**Table of band gap and effective hole mass for crystals of four elements**

The table below lists the band gap and effective hole mass of 10 crystals of four elements, calculated with r2SCAN in VASP 6.6.1.

<table>
<tr><th>crystal</th><th>structure</th><th>band gap (eV)</th><th>hole mass (mₑ)</th></tr>
<tr><td>AlGaB2N4</td><td>Cm</td><td>4.48</td><td>0.673</td></tr>
<tr><td>Sc2TaNbO8</td><td>I-4</td><td>3.85</td><td>1.803</td></tr>
<tr><td>Mg5CdSe4S2</td><td>Cm</td><td>3.09</td><td>0.634</td></tr>
<tr><td>NaLiY2S4</td><td>P-1</td><td>2.37</td><td>0.662</td></tr>
<tr><td>TaPb2BiO6</td><td>R-3</td><td>2.25</td><td>0.497</td></tr>
<tr><td>YScGaN3</td><td>Imm2</td><td>1.36</td><td>0.499</td></tr>
<tr><td>YAl2In2N5</td><td>I-4m2</td><td>1.30</td><td>0.772</td></tr>
<tr><td>MgZnHgTe3</td><td>Cm</td><td>1.25</td><td>0.239</td></tr>
<tr><td>Y2ScGaN4</td><td>R-3m</td><td>0.99</td><td>0.595</td></tr>
<tr><td>In4SeC2S</td><td>I-4</td><td>0.79</td><td>0.178</td></tr>
</table>

Of all entries, Sc2TaNbO8 has the largest effective hole mass, at 1.803 mₑ, while In4SeC2S has the smallest effective hole mass, at 0.178 mₑ. Band gap and effective hole mass follow each other loosely: the crystals with a larger band gap are mostly those with a larger effective hole mass. An exception is found for Mg5CdSe4S2 and YAl2In2N5: Mg5CdSe4S2 has the larger band gap of the two (3.09 eV against 1.30 eV), yet its effective hole mass is smaller (0.634 mₑ against 0.772 mₑ). The 3 crystals that contain scandium have a mean effective hole mass of 0.966 mₑ. For the remaining crystals it is 0.522 mₑ.